The table lists the elastic constant C44, elastic constant C11 and elastic constant C12 of 9 crystals of space group P-6m2, calculated with PET-OMat-S in UPET.

```
crystal     C44 (GPa)  C11 (GPa)  C12 (GPa)
Cr3In2Fe3       64.01     178.22         84
FeNiTeSe        11.97     103.34         64
Cr3W2N5         68.24     424.45         65
MgHfCu2O4       25.74     164.71        132
Ge3Pb           17.90      75.22         29
Y2Mn2N3Cl3      13.11     123.35         81
NiCu6Pt         40.62     236.97        140
Al3Ru3W2        38.81     313.81        147
HfTaNb2N4      150.23     536.72        207
```

There is a tendency for a higher elastic constant C11 to go with a higher elastic constant C44. Al3Ru3W2 and Cr3In2Fe3 go against this tendency. The elastic constant C11 of Al3Ru3W2 is higher (313.81 GPa against 178.22 GPa), while its elastic constant C44 is lower: 38.81 GPa against 64.01 GPa. The elastic constant C44 ranges from 11.97 GPa for FeNiTeSe to 150.23 GPa for HfTaNb2N4. On average, the elastic constant C44 is 77.19 GPa for the 3 crystals that contain nitrogen and 33.17 GPa for the rest.